Using GPAW with LDA, we computed the band gaps for a set of 18 crystals of space group I-42d, listed in the table that follows. The geometries used here come from an earlier relaxation with PBEsol. Mean atomic masses are included for reference. They come from the formulas, not from the calculations.

```
crystal  mean atomic mass (u)  band gap (eV)
InCuTe2                108.39          0.000
CuBS2                   34.62          1.629
MgCdTe2                 97.98          1.338
TiS2                    37.33          1.339
CuInS2                  60.62          0.000
LiInSe2                 69.93          1.478
CdGeP2                  61.75          0.702
LiGaS2                  35.20          2.768
ZnCN2                   26.35          3.392
GeSe2                   76.86          1.283
Mg2TiO4                 22.92          4.259
GaAgTe2                108.20          0.162
ZnGeN2                  41.51          1.698
LiAlTe2                 72.28          2.431
InAlN2                  42.45          1.411
GaCuSe2                 72.80          0.000
Mg2SiO4                 20.10          4.587
ZnSnSb2                106.90          0.000
```

MgCdTe2 and TiS2 have nearly the same band gap (1.338 eV and 1.339 eV), but their values of mean atomic mass differ clearly: 97.98 u against 37.33 u. On the whole, the band gap and the mean atomic mass run against each other: where the band gap is larger, the mean atomic mass tends to be lower. Compare MgCdTe2 with CuInS2: the band gap is larger for MgCdTe2 (1.338 eV against 0.000 eV), while the mean atomic mass is higher (97.98 u against 60.62 u).